For 7 crystals of two elements the calculated band gap and effective hole mass are given below. The calculations used TASK and were run in GPAW. Before these calculations, all structures were relaxed with r2SCAN. Unlike the other columns, the mean atomic mass is taken from the formula rather than calculated.

```
crystal            band gap (eV)  mean atomic mass (u)  hole mass (mₑ)
AlN (wurtzite)              5.87                    20           0.716
NaCl (rock salt)            8.80                    29           1.802
Ge3C5 (Cm)                  1.22                    35           0.419
BAs (zinc blende)           1.59                    43           0.192
SrS (rock salt)             4.05                    60           0.659
TlCl (rock salt)            4.25                   120           0.542
PbTe (rock salt)            1.70                   167           0.141
```

The largest effective hole mass in the table belongs to NaCl (1.802 mₑ), the smallest to PbTe (0.141 mₑ). Broadly, a larger band gap comes with a larger effective hole mass in this table, although the pattern is not strict. The tendency does not hold for PbTe and Ge3C5. Although PbTe has the larger band gap, 1.70 eV compared with 1.22 eV, its effective hole mass of 0.141 mₑ is smaller than the 0.419 mₑ of Ge3C5.